### Mean nearest-neighbour distance and layer spacing for a set of sheets that contain selenium

Here are the mean nearest-neighbour distance and layer spacing I calculated for 17 sheets that contain selenium, using PBE+D3(BJ) as implemented in VASP 6.6.1.

```
crystal                            form  mean nearest-neighbour distance (Å)  layer spacing (Å)
PtTeSe                         3 layers                                2.604              4.974
TaInSe2S2                      3 layers                                2.523              5.857
TiSnSe4                        3 layers                                2.593              5.970
ZrHf2Se6                       2 layers                                2.668              6.081
HfTaSe4                        4 layers                                2.614              6.098
W2SeS3                         3 layers                                2.428              6.184
ReMoSe2S2                      2 layers                                2.428              6.257
MoSe2                          4 layers                                2.529              6.348
HfTeSe          turned 180°, Te over Te                                2.735              6.472
As4Se3S3                       2 layers                                2.431              6.515
NbTeSe                         3 layers                                2.660              6.537
NbSe2           turned 180°, Se over Se                                2.597              6.750
Ga2SeS     turned 180°, S over a hollow                                2.410              7.792
GaTlTeSe                       4 layers                                2.663              8.201
Al2TeSe                        4 layers                                2.549              8.297
GaInTeSe                       3 layers                                2.641              8.372
HgSnSe3                        3 layers                                2.724              9.254
```

I looked for a link between the layer spacing and the mean nearest-neighbour distance, but within this table there is none that stands out.